## Results for point defects in crystals that contain titanium: change in volume per atom and distance to the site's neighbours

The table below lists the change in volume per atom and distance to the site's neighbours of 12 point defects in crystals that contain titanium, which I calculated with PET-MAD-S 1.6 in UPET 0.3.1.

| crystal | crystal structure | defect | change in volume (%) | mean distance to neighbours (Å) |
|---|---|---|---|---|
| TiMo3CN3 | P3m1 | 5.56% B | 0.765 | 2.18 |
| Zr2TiN3 | P-3m1 | 12.5% Hf | -0.358 | 2.24 |
| TiN | rock salt | 12.5% S | 6.856 | 2.33 |
| TiTa4Mo5 | P4/mmm | Hf-doped, cell of 40 atoms | 0.666 | 2.82 |
| Zr3TiN2 | Amm2 | Sc-doped, cell of 24 atoms | -0.409 | 2.24 |
| HfTi3N2 | Pmn2_1 | 12.5% C | 0.675 | 2.16 |
| ZrTiSi2 | Pmn2_1 | 12.5% Hf, −3% biaxial strain in the (001) plane | -0.167 | 2.73 |
| Ti4CN3 | Pm-3m | 12.5% Nb | 1.366 | 2.18 |
| Ti2PBr | P-6m2 | 11.1% S | -1.920 | 2.64 |
| Ti4Si7Ge | C2 | 7.14% Al | 1.196 | 2.84 |
| ZrTi3Nb2N6 | P4/mmm | 4.17% C | 0.239 | 2.12 |
| Ti8Al4CN3 | P-3m1 | 8.33% Ga | -0.118 | 2.92 |

Of the crystals in the table, TiN with 12.5% S has the largest change in volume per atom (6.856 %) and Ti2PBr with 11.1% S the smallest (-1.920 %). If there is a connection between change in volume per atom and distance to the site's neighbours in these crystals, the table does not show it clearly.